Consider the following 10 crystals of three elements. Their density and volume per atom were calculated using GPAW at the PBE level, and the results are given in the table. The mean atomic mass column is obtained from the formula alone, not from the computed results.

```
crystal  structure  density (g/cm³)  mean atomic mass (u)  volume per atom (Å³)
SrSnO2         R3m            5.116                    60                 19.34
NaYS2         R-3m            3.192                    44                 22.90
MgInSn2    Heusler            6.006                    94                 26.03
TaAgO3        R-3c            8.959                    67                 12.49
Ti6GaSn      P-6m2            5.729                    59                 17.23
Sc3AlGe      Pm-3m            3.085                    47                 25.25
KCO2          Pbam            2.300                    21                 15.00
Ni2SiGe     Pmn2_1            6.980                    55                 12.97
AlB2N3        Imm2            3.402                    15                  7.37
In6CS        P-6m2            5.401                    92                 28.17
```

No crystal in the table exceeds the density of TaAgO3, which is 8.959 g/cm³, and none falls below that of KCO2, which is 2.300 g/cm³. Crystals with a higher mean atomic mass tend, on the whole, to have a higher density as well. Compare In6CS with Ni2SiGe. The mean atomic mass of In6CS is higher (92 u against 55 u), while its density is lower (5.401 g/cm³ against 6.980 g/cm³). The lower density of In6CS compared with Ni2SiGe, despite its heavier atoms, comes from its larger volume per atom, 28.17 Å³ against 12.97 Å³. Density is mean atomic mass over volume per atom, so nothing more is needed to explain it. It is usual for PBE to give slightly larger volumes than those measured, so the densities it gives are slightly low.